We report here the surface energy and band gap of 12 films that contain calcium, as calculated at the PBEsol level in Quantum ESPRESSO.

```
crystal,crystal structure,film,surface energy (J/m²),band gap (eV)
CaMn2Ge2(100),I4/mmm,3.9 Å,1.562,0.000
CaMg2(10-10),P6_3/mmc,5.4 Å,0.697,0.000
CaSb2(010),Cmcm,10.7 Å,0.672,0.000
CaGaN(100),P4/nmm,8.8 Å,1.236,0.000
CaLiGaAs2(11-20),P3m1,6.2 Å,0.703,0.725
CaMg2Bi2(11-20),P-3m1,4.7 Å,0.540,1.222
Ca3SeS2(11-20),P-6m2,4.0 Å,0.686,2.798
CaSnO3(0001),R-3,20.3 Å,0.852,3.034
CaMgO4(001),P2_1/c,5.2 Å,0.697,3.145
CaCdS2O8(010),Amm2,3.5 Å,0.342,3.215
KCaCO3F(11-20),P-6m2,12.7 Å,0.462,4.103
CaWO4(101),I4_1/a,4.7 Å,0.505,4.983
```

Crystals with a higher surface energy generally have a smaller band gap. CaSnO3(0001) and CaSb2(010) depart from this pattern: with 0.852 J/m² against 0.672 J/m², CaSnO3(0001) has the higher surface energy, yet its band gap of 3.034 eV is larger than the 0.000 eV found for CaSb2(010). CaMgO4(001) and CaMg2Bi2(11-20) likewise run against the trend, since CaMgO4(001) has the higher surface energy (0.697 J/m² against 0.540 J/m²) but a larger band gap (3.145 eV against 1.222 eV). CaMn2Ge2(100) shows the highest surface energy (1.562 J/m²) and CaCdS2O8(010) the lowest (0.342 J/m²).